Minimum direct gap, elastic constant C11 and density for a set of crystals of two elements

For 8 crystals of two elements, the minimum direct gap, elastic constant C11 and density were calculated with WC using Quantum ESPRESSO. The results are given below. The column of mean atomic mass follows from composition alone.

```
crystal    structure  minimum direct gap (eV)  mean atomic mass (u)  C11 (GPa)  density (g/cm³)
PbSe       rock salt                    0.159                   143      140.3             8.37
ZnSe     zinc blende                    1.191                    72       90.1             5.36
Ag2Se          Pn-3m                    1.390                    98       43.9             5.58
Cu2Se          Pn-3m                    1.672                    69       63.7             5.06
GaN        rock salt                    2.660                    42      351.8             7.34
CsCl       rock salt                    5.049                    84       31.8             3.38
KCl        rock salt                    5.150                    37       40.0             2.01
SiO2          P3_121                    6.028                    20       72.8             2.58
```

- The elastic constant C11 ranges from 31.8 GPa for CsCl to 351.8 GPa for GaN.
- The elastic constant C11 is mostly higher where the density is higher, though not in every case.
- The tendency does not hold for Ag2Se and SiO2. Although Ag2Se has the higher density, 5.58 g/cm³ compared with 2.58 g/cm³, its elastic constant C11 of 43.9 GPa is lower than the 72.8 GPa of SiO2.